Below are 10 crystals that contain zinc, each with its density, Young's modulus and Debye temperature as calculated with PBEsol in the unnamed code.

| crystal | structure | density (g/cm³) | Young's modulus (GPa) | elastic Debye temperature (K) |
|---|---|---|---|---|
| Zn2SiO4 | Pbam | 5.80 | 189.92 | 561 |
| ZnCd4Te4Se | I-4m2 | 5.80 | 42.22 | 174 |
| Mg2Zn3CdO6 | R3 | 5.04 | 100.84 | 392 |
| ZnAg2SiSe2S2 | C2 | 5.08 | 54.58 | 239 |
| ZnCd3As8 | C222 | 5.88 | 57.80 | 226 |
| Zn2Ni6C | Fm-3m | 8.79 | 229.38 | 480 |
| ZnAlAsS | R3m | 3.93 | 94.58 | 368 |
| Mg2ZnC3N6 | C2/m | 3.02 | 76.17 | 460 |
| MgZn2O3 | P6_3mc | 4.76 | 114.84 | 439 |
| MgZn2Cu | P4/mmm | 6.23 | 88.97 | 318 |

Across these crystals, knowing the Debye temperature tells little about the density. Mg2ZnC3N6 marks the lower end of the density values with 3.02 g/cm³, and Zn2Ni6C the upper end with 8.79 g/cm³.